Results for crystals that contain nickel: band gap on the k-point mesh, formation energy and net spin moment per atom

The table below covers 13 crystals that contain nickel. Its columns give the band gap on the k-point mesh, formation energy and net spin moment per atom. None of these values was measured. They come from PBE+U calculations in VASP 6.6.1. A gap below 0.1 eV counts as zero. Calculations like these do not tell us whether all of these crystals can be made. Some exist only on paper.

| crystal | structure | gap on the k-point mesh (eV) | formation energy (eV/atom) | net moment per atom (μB) |
|---|---|---|---|---|
| KZr2NiF11 | P-1 | 5.82 | -3.637 | 0.13 |
| YTlNi2F8 | I422 | 3.60 | -2.859 | 0.33 |
| NaCrNiF6 | P4_2nm | 3.91 | -2.823 | 0.56 |
| Mn3NiSi2O8 | Imma | 1.83 | -2.420 | 0.21 |
| V8Mn3NiO16 | Cm | 1.62 | -2.357 | 0.11 |
| FeNiAgF6 | P4_2nm | 1.55 | -2.204 | 0.33 |
| Rb2NiAs2O7 | P2_12_12 | 2.96 | -1.840 | 0.17 |
| Li4Ni3TeO8 | R-3m | 0.98 | -1.746 | 0.38 |
| Na2NbNi3O8 | R-3m | 0.00 | -1.635 | 0.21 |
| MnNi6O8 | Fm-3m | 2.26 | -1.384 | 0.20 |
| Rb4NiO3 | P-1 | 1.37 | -1.234 | 0.25 |
| Ni2CuO4 | spinel | 0.00 | -0.994 | 0.14 |
| GdNi2Ge | P6_3/mmc | 0.00 | -0.511 | 1.83 |

The largest net spin moment per atom belongs to GdNi2Ge (1.83 μB). The smallest net spin moment per atom belongs to V8Mn3NiO16 (0.11 μB). Knowing the net spin moment per atom of a crystal in this table does not tell you much about its band gap on the k-point mesh. The 8 crystals that contain oxygen have a mean net spin moment per atom of 0.21 μB. For the others the mean is 0.64 μB.